Computed values: formation energy, shear modulus and longitudinal speed of sound of crystals of space group Pm-3m

In this example, UPET and PET-OMAD-S were used to calculate the formation energy, shear modulus and longitudinal speed of sound for 18 crystals of space group Pm-3m, and the results are collected in the table below.

```
crystal   formation energy (eV/atom)  shear modulus (GPa)  longitudinal speed of sound (km/s)
Cs3KI4                         -1.63                  4.1                                2.00
Cs3KCl4                        -1.98                  6.9                                2.71
K4HI3                          -1.18                  6.8                                2.82
BaPb3Te4                       -0.68                 17.9                                2.96
SnPb3Te4                       -0.35                 21.0                                3.02
RbNa3Br4                       -1.64                  9.8                                3.17
Cd8Cu3Pt                        0.05                 15.2                                3.28
MgPb3Se4                       -0.64                 25.6                                3.38
GaCd3N                          0.45                 15.0                                3.54
Ca3PbTe4                       -1.33                 23.2                                3.60
Sr3PbSe4                       -1.70                 25.3                                3.74
Sr4Te3Se                       -1.80                 22.4                                3.75
Li8Se3S                        -1.28                 25.8                                5.08
Y4PS3                          -2.08                 45.9                                5.62
Mg8SiGe3                       -0.26                 37.2                                5.90
Ti3InC                         -0.63                 79.0                                6.45
Ti3InN4                        -1.20                136.9                                8.22
Al4P3N                         -0.23                 63.1                                8.40
```

A quick scan shows that the longitudinal speed of sound ranges from 2.00 km/s for Cs3KI4 up to 8.40 km/s for Al4P3N. Next, compare shear modulus and longitudinal speed of sound. In this table, a higher shear modulus usually goes along with a higher longitudinal speed of sound. Looking closely, SnPb3Te4 and GaCd3N do not fit the pattern. The shear modulus is 21.0 GPa for SnPb3Te4 and 15.0 GPa for GaCd3N, while the longitudinal speed of sound is 3.02 km/s for SnPb3Te4 and 3.54 km/s for GaCd3N, so the longitudinal speed of sound of SnPb3Te4 is lower. Another counterexample comes from MgPb3Se4 and Sr4Te3Se. If you look at the shear modulus, MgPb3Se4 has the higher value (25.6 GPa against 22.4 GPa). Now look at the longitudinal speed of sound. Here MgPb3Se4 has 3.38 km/s and Sr4Te3Se has 3.75 km/s, so the longitudinal speed of sound of MgPb3Se4 is lower than that of Sr4Te3Se. Here is another way to group the data. Taking only the 3 crystals that contain nitrogen, the mean longitudinal speed of sound is 6.72 km/s. All the others give 3.83 km/s.